### Calculated electron affinity, ionisation energy and band gap of films that contain arsenic

This table holds calculated electron affinity, ionisation energy and band gap for 11 films that contain arsenic. I ran the calculations in SIESTA 5.4.2 at the PBEsol+D3(BJ) level. All calculations start from structures that I relaxed earlier with PBEsol.

```
crystal             crystal structure    film  electron affinity (eV)  ionisation energy (eV)  band gap (eV)
Al2B2SbAs3(010)                    Cm   7.4 Å                     4.4                     4.9          0.463
In5Sb3AsP(11-20)                  R3m   4.5 Å                     3.5                     4.9          1.401
Al3SbAs2(100)                    Imm2   8.3 Å                     4.1                     5.1          0.992
Ga3As2P(100)                   Pmn2_1   5.9 Å                     4.8                     5.1          0.236
Ga2AsP(11-20)                     R3m   3.9 Å                     3.6                     5.3          1.707
Al2GaIn2As5(11-20)                R3m   4.1 Å                     3.5                     5.3          1.742
Al3GaInAs5(100)                  Imm2   4.1 Å                     3.6                     5.2          1.556
AlIn4As5(11-20)                   R3m   8.5 Å                     3.9                     5.0          1.144
KSr2AsI2(11-20)                 P-6m2   4.5 Å                     1.6                     3.1          1.525
K4ZnAs2(11-20)                   R-3m  14.2 Å                     1.9                     2.3          0.438
In5As2P3(11-20)                   R3m   4.2 Å                     3.5                     5.3          1.722
```

The ionisation energy tends to grow with the band gap, with some exceptions. One deviation concerns KSr2AsI2(11-20) and Ga3As2P(100): with 1.525 eV against 0.236 eV, KSr2AsI2(11-20) has the larger band gap, yet its ionisation energy, 3.1 eV, is lower than the 5.1 eV of Ga3As2P(100).